**Maximum gap near the Fermi level and substitution energy for a set of fluorine-doped crystals that contain oxygen**

The following 10 fluorine-doped crystals that contain oxygen are listed with their maximum gap near the Fermi level and substitution energy, as calculated with PBEsol in the unnamed program.

```
crystal     crystal structure                                                            defect  max. gap near the Fermi level (eV)  substitution energy (eV)
HfO2                     Pbca                                         F-doped, cell of 48 atoms                                 3.9                       2.1
Al3GaO6                    Cm                                         F-doped, cell of 30 atoms                                 3.2                       2.0
ThO2                   I4/mmm  F-doped, −2% biaxial strain in the (001) plane, cell of 24 atoms                                 4.1                       1.6
GdTaO4                   C2/c                                         F-doped, cell of 24 atoms                                 3.6                       1.3
MgZnO2                   R-3m                                         F-doped, cell of 28 atoms                                 2.2                       1.1
Ba3HfTi2O9               Cmm2                                         F-doped, cell of 30 atoms                                 2.4                       0.4
K2TaSbO6                Fm-3m                                         F-doped, cell of 40 atoms                                 1.5                       0.3
Y2Ti2O7                 Fd-3m                                         F-doped, cell of 44 atoms                                 2.6                       0.0
TiNiO3                    R-3                                         F-doped, cell of 40 atoms                                 0.7                      -0.3
Li2MnO3                  C2/m                                         F-doped, cell of 36 atoms                                 1.0                      -0.4
```

- The largest maximum gap near the Fermi level in the table belongs to F-doped ThO2 (4.1 eV), the smallest to F-doped TiNiO3 (0.7 eV).
- Crystals with a higher substitution energy tend to have a larger maximum gap near the Fermi level as well.
- One counterexample is F-doped MgZnO2, whose substitution energy of 1.1 eV is higher than that of F-doped Y2Ti2O7 (0.0 eV), although its maximum gap near the Fermi level, 2.2 eV, is smaller than the 2.6 eV of F-doped Y2Ti2O7.

The defects are neutral, and their energies are for atoms exchanged with the pure elements.